This table collects calculated values of change in volume per atom, maximum gap near the Fermi level and distance to the site's neighbours for 12 point defects in crystals that contain lanthanum. The calculations used PBEsol as implemented in Quantum ESPRESSO.

```
crystal,crystal structure,defect,change in volume (%),max. gap near the Fermi level (eV),mean distance to neighbours (Å)
KLaO2,R-3m,14.3% Zr,-3.816,3.693,2.16
La2AlFeO6,C2/m,16.7% N,-1.716,0.374,1.88
LaRhO3,Pnma,25% Sr,-0.643,0.493,2.57
LaAlO3,R-3c,"Sr-doped, cell of 40 atoms",-0.069,3.983,2.71
La2Y2N3F3,Pm,12.5% Sr,0.001,1.179,2.60
RbLaTiO4,I4mm,"N-doped, cell of 35 atoms",0.357,2.102,1.84
La3YO6,P3m1,"F-doped, cell of 30 atoms",0.394,3.781,2.46
NaLaO2,R-3m,"Hg-doped, cell of 28 atoms",1.296,2.093,2.76
LaVO4,I4_1/amd,12.5% N,1.550,1.774,1.77
LaTa3O9,C2/m,"Cl-doped, cell of 26 atoms",3.252,2.535,2.43
LaTaSi2O8,I-4m2,25% Sb,5.808,1.127,1.98
LaYNb2O8,C2,12.5% P,12.143,0.839,2.51
```

Within this set, knowing the distance to the site's neighbours of a crystal says little about its maximum gap near the Fermi level. Among these crystals, Hg-doped NaLaO2 reaches the largest distance to the site's neighbours. The crystal with the smallest distance to the site's neighbours is LaVO4 with 12.5% N.